# Calculated volume per atom and formation energy of crystals of two elements

The table below gives the volume per atom and formation energy of 8 crystals of two elements, calculated with SG4 in VASP 6.6.1.

```
crystal    structure  volume per atom (Å³)  formation energy (eV/atom)
Al5Rh         I4/mcm                  16.3                      -0.419
InSe       rock salt                  24.3                      -0.425
Al7Ru           Cmmm                  15.0                      -0.169
Al5Cu         I4/mcm                  16.1                      -0.020
Os7Re          P-6m2                  14.0                      -0.049
InSb     zinc blende                  34.6                      -0.014
Al5Pt         I4/mcm                  16.6                      -0.417
V5Ir            Cmmm                  13.1                      -0.318
```

Of the crystals listed, InSb has the highest formation energy (-0.014 eV/atom) and InSe the lowest formation energy (-0.425 eV/atom). Within this set of crystals, the formation energy cannot be read off from the volume per atom. A nearly identical volume per atom need not mean a similar formation energy, as Al5Rh (16.3 Å³, -0.419 eV/atom) and Al5Cu (16.1 Å³, -0.020 eV/atom) show.